Data brief: minimum optical phonon frequency and bulk modulus of crystals of four elements

For 10 crystals of four elements, the minimum optical phonon frequency and bulk modulus were calculated with PET-OMAD-S using UPET 0.3.1. The results are tabulated below.

```
crystal       structure  min. optical phonon at Γ (cm⁻¹)  bulk modulus (GPa)
Y6AlInN8          P-42m                             90.9              122.06
ZrPd2PtGe2         P2/m                             20.7              146.10
Ta2Nb2AsN3           C2                            122.5              245.68
NbW2CN2           P-6m2                            137.6              347.43
Ga3In3Sb4As2         Cm                             29.7               47.35
Ti2NbVSi8          Amm2                            133.1              144.29
AlGaIn4N6            Cm                             83.3              146.83
Sc4AlInSb6           Cm                             19.5               44.74
In4SbAsP2            Cm                             36.9               54.37
HfTi5CN5           P3m1                             97.0              257.35
```

- Crystals with a higher bulk modulus mostly had a higher minimum optical phonon frequency as well.
- ZrPd2PtGe2 and Y6AlInN8 went against this tendency. ZrPd2PtGe2 had the higher bulk modulus (146.10 GPa against 122.06 GPa), yet its minimum optical phonon frequency (20.7 cm⁻¹) was lower than that of Y6AlInN8 (90.9 cm⁻¹).
- Averaged over the 3 crystals that contain niobium, the minimum optical phonon frequency was 131.1 cm⁻¹, against 54.0 cm⁻¹ for the rest.
- The highest minimum optical phonon frequency in the table belonged to NbW2CN2 (137.6 cm⁻¹), the lowest to Sc4AlInSb6 (19.5 cm⁻¹).